# Crystals of space group Imm2 that contain phosphorus: lattice parameter a and density

The following 7 crystals of space group Imm2 that contain phosphorus are listed with their lattice parameter a and density, as calculated with PBE+D3(BJ) in the program Quantum ESPRESSO. Unlike the other columns, the mean atomic mass is not calculated but taken from the formula of each crystal.

| crystal | mean atomic mass (u) | a (Å) | density (g/cm³) |
|---|---|---|---|
| Ga4PN3 | 44 | 3.4839 | 5.4 |
| InB3P2N2 | 30 | 3.0590 | 3.5 |
| GaB3P2N2 | 24 | 3.0000 | 2.8 |
| B4PN3 | 15 | 2.6695 | 2.3 |
| AlB7P8 | 22 | 3.2685 | 2.3 |
| AlB3P4 | 23 | 3.3367 | 2.3 |
| AlB3P2N2 | 19 | 2.9828 | 2.2 |

On the whole, the lattice parameter a and the mean atomic mass rise together: where the lattice parameter a is larger, the mean atomic mass is mostly higher too. One counterexample is AlB7P8, whose lattice parameter a of 3.2685 Å is larger than that of GaB3P2N2 (3.0000 Å), although its mean atomic mass, 22 u, is lower than the 24 u of GaB3P2N2. The series AlB3P2N2 2.9828 Å, GaB3P2N2 3.0000 Å, InB3P2N2 3.0590 Å differs only in one element, taken from successive rows of the same group. The lattice parameter a rises with each step.

These calculations say nothing about whether each crystal can be made, and some of the crystals exist only on paper.